Table: gap between filled and empty levels and maximum atomic spin moment of point defects in crystals that contain oxygen

The following 15 point defects in crystals that contain oxygen were calculated with HSE06+D3(BJ) in the unnamed code. The table gives their gap between filled and empty levels and maximum atomic spin moment. All structures had previously been relaxed with r2SCAN.

\begin{tabular}{lrrrr}
\hline
crystal & crystal structure & defect & gap between filled and empty levels (eV) & max. spin moment of an atom (μB) \\
\hline
Ge2SnO6 & C2 & Bi-doped, cell of 36 atoms & 1.476 & 0.20 \\
ZrHf3O8 & P2/m & Cl-doped, cell of 24 atoms & 0.788 & 0.18 \\
Sr2ZnMoO6 & I4/m & Ta-doped, cell of 40 atoms & 0.000 & 0.13 \\
La2O3 & Ia-3 & Ba-doped, cell of 40 atoms & 0.000 & 0.09 \\
Mg2ZnO3 & P-3m1 & Cu-doped, cell of 48 atoms & 0.000 & 0.63 \\
Th2SiGeO8 & I-4m2 & B-doped, cell of 48 atoms & 1.165 & 0.18 \\
MgZn3Cd2O6 & Cm & Cd vacancy (site 1 of 2), cell of 35 atoms & 0.154 & 0.60 \\
NbAlO4 & Pbcn & Sn-doped, cell of 48 atoms & 0.813 & 0.43 \\
LuScSi2O7 & C2 & Lu interstitial, cell of 34 atoms & 1.077 & 0.22 \\
MgGa2O4 & Imma & Zn-doped, cell of 56 atoms & 0.246 & 0.21 \\
Zn3TeO6 & R3 & Te vacancy, cell of 39 atoms & 1.252 & 0.77 \\
ScInSi2O7 & C2 & Sc interstitial, cell of 34 atoms & 1.669 & 0.27 \\
Na2SO4 & Fddd & Cl-doped, cell of 28 atoms & 2.537 & 0.13 \\
NaTi2BiO6 & R3 & Bi vacancy, cell of 39 atoms & 1.082 & 0.22 \\
AlHO2 & Pa-3 & N-doped, cell of 32 atoms & 3.172 & 0.38 \\
\hline
\end{tabular}

Knowing the maximum atomic spin moment of a crystal here says little about its gap between filled and empty levels. Averaged over the 3 crystals that contain magnesium, the gap between filled and empty levels is 0.133 eV. For the rest of the table the mean is 1.253 eV.